Below you will find 8 crystals that contain thallium. Their formation energy and band gap were computed with PBE in the unnamed plane-wave code.

```
crystal,formation energy (eV/atom),band gap (eV)
Tl2Cd2CuO6 (I4/mmm),-0.566,0.000
GaTlCo4Re2 (R-3m),0.364,0.000
ZnTlCuSb2 (Pmmm),0.156,0.000
GdTlTeSe (R3m),-1.235,0.247
Tl2SnPbI6 (P4/mmm),-0.617,0.776
Tl3AsSe3 (R3m),-0.316,0.904
CsTlClF2 (Imm2),-1.945,2.358
RbTlSnF6 (P3m1),-2.494,4.861
```

Crystals with a higher formation energy tend to have a smaller band gap, though not in every case. Compare Tl3AsSe3 with GdTlTeSe: Tl3AsSe3 has a higher formation energy (-0.316 eV/atom versus -1.235 eV/atom), and still its band gap of 0.904 eV is larger than the 0.247 eV of GdTlTeSe.